## Crystals of three elements: density of states near the Fermi level and density

Calculations with PBEsol in Quantum ESPRESSO 7.5 gave the density of states near the Fermi level and density of 9 crystals of three elements, which are listed in the table.

| crystal | structure | DOS within 0.2 eV of the Fermi level (states/eV per atom) | density (g/cm³) |
|---|---|---|---|
| ZrTiC2 | R-3m | 0.15 | 5.98 |
| VSnO4 | Cmmm | 0.34 | 5.91 |
| LiZnAl | P4mm | 0.35 | 3.33 |
| CaPd2As2 | I4/mmm | 0.37 | 7.18 |
| CaCo2Ge2 | I4/mmm | 0.44 | 6.46 |
| Ag2PSe | R-3m | 0.50 | 7.40 |
| LaGaCd | P-6m2 | 0.82 | 7.30 |
| BaIrO3 | cubic perovskite | 0.82 | 9.71 |
| V4Co4N | Imm2 | 1.16 | 7.80 |

In most pairs of crystals, the one with the higher density of states near the Fermi level also had the higher density. Not every pair followed it. LiZnAl had a higher density of states near the Fermi level than ZrTiC2 (0.35 states/eV per atom against 0.15 states/eV per atom), but a density of 3.33 g/cm³, which was lower than the 5.98 g/cm³ of ZrTiC2. BaIrO3 came out with the highest density (9.71 g/cm³), while LiZnAl had the lowest (3.33 g/cm³).